Results for crystals of space group P-31c: volume per atom and formation energy

Each of the 8 crystals of space group P-31c in the table was calculated with MACE-MPA-0 in MACE, and the rows give the resulting volume per atom and formation energy.

| crystal | volume per atom (Å³) | formation energy (eV/atom) |
|---|---|---|
| LiGaPdCl6 | 21.146 | -1.03 |
| Pb6O | 27.778 | -0.18 |
| Sn6O | 23.878 | -0.16 |
| K2TaNbO6 | 15.969 | -2.68 |
| Nb6CN2 | 13.925 | -0.74 |
| ThPbBr6 | 39.154 | -1.62 |
| LiGaPtCl6 | 21.174 | -0.96 |
| LiGaNiCl6 | 19.774 | -1.09 |

In the volume per atom column, the top value is found for ThPbBr6 and the bottom value for Nb6CN2, 39.154 Å³ and 13.925 Å³ respectively. Between the volume per atom and the formation energy, no consistent trend can be seen here. Moving one element down its group gives the series LiGaNiCl6 19.774 Å³, LiGaPdCl6 21.146 Å³, LiGaPtCl6 21.174 Å³, and the volume per atom rises throughout.